The table below holds the mean nearest-neighbour distance and surface energy for 11 films with (110) faces that contain oxygen. All values are computed with SevenNet-l3i5 in SevenNet 0.13.0.

| crystal | crystal structure | film | mean nearest-neighbour distance (Å) | surface energy (J/m²) |
|---|---|---|---|---|
| CaSO4(110) | F-43m | 12.0 Å | 1.61 | 0.2 |
| ScPO4(110) | I4_1/amd | 9.3 Å | 1.65 | 0.8 |
| Li2SiO3(110) | Cmc2_1 | 14.0 Å | 1.72 | 0.9 |
| Y2Si2O7(110) | C2/m | 16.1 Å | 1.75 | 0.9 |
| IrWO5(110) | Amm2 | 4.1 Å | 1.85 | 0.9 |
| TiO2(110) | I4_1/amd | 6.7 Å | 1.85 | 1.2 |
| TaAlO4(110) | I4_1md | 9.2 Å | 1.89 | 1.0 |
| Li2O(110) | antifluorite | 14.7 Å | 1.99 | 0.9 |
| NiO(110) | rock salt | 4.5 Å | 2.04 | 2.0 |
| MgZnO2(110) | P4/mmm | 8.6 Å | 2.13 | 0.7 |
| PbO2(110) | rutile | 7.1 Å | 2.15 | 0.6 |

The mean nearest-neighbour distance and the surface energy appear unrelated in this set of crystals.